# Calculated longitudinal speed of sound and density of crystals that contain magnesium

Below are calculated longitudinal speed of sound and density for 12 crystals that contain magnesium. The method throughout is PET-OMAD-S, and the code is UPET.

\begin{tabular}{lrrr}
\hline
crystal & structure & longitudinal speed of sound (km/s) & density (g/cm³) \\
\hline
MgSc & CsCl type & 5.5 & 2.54 \\
Mg3Zn3TeS5 & P3m1 & 5.0 & 3.45 \\
Mg2WMoH4O10 & P1 & 4.9 & 3.85 \\
MgCl2 & Pnnm & 4.9 & 2.46 \\
NaMg2 & Cmcm & 4.8 & 1.56 \\
Mg3Sb & Cu3Au type & 4.0 & 3.60 \\
Na4MgZn3As4 & I-42m & 4.0 & 4.11 \\
MgZn3Te4 & P-43m & 3.7 & 5.18 \\
Ca2Mg4Bi3Sb & P3m1 & 3.6 & 5.30 \\
Mg5ZnTe6 & P31m & 3.6 & 4.06 \\
MgAu3 & Cu3Au type & 3.3 & 15.21 \\
Mg2CdHgTe4 & P3m1 & 3.1 & 5.34 \\
\hline
\end{tabular}

On the whole, the density goes down as the longitudinal speed of sound goes up. Expect some exceptions. An exception to watch for is Mg3Zn3TeS5. Its longitudinal speed of sound of 5.0 km/s is above the 4.8 km/s of NaMg2, and still its density (3.45 g/cm³) is higher than that of NaMg2 (1.56 g/cm³).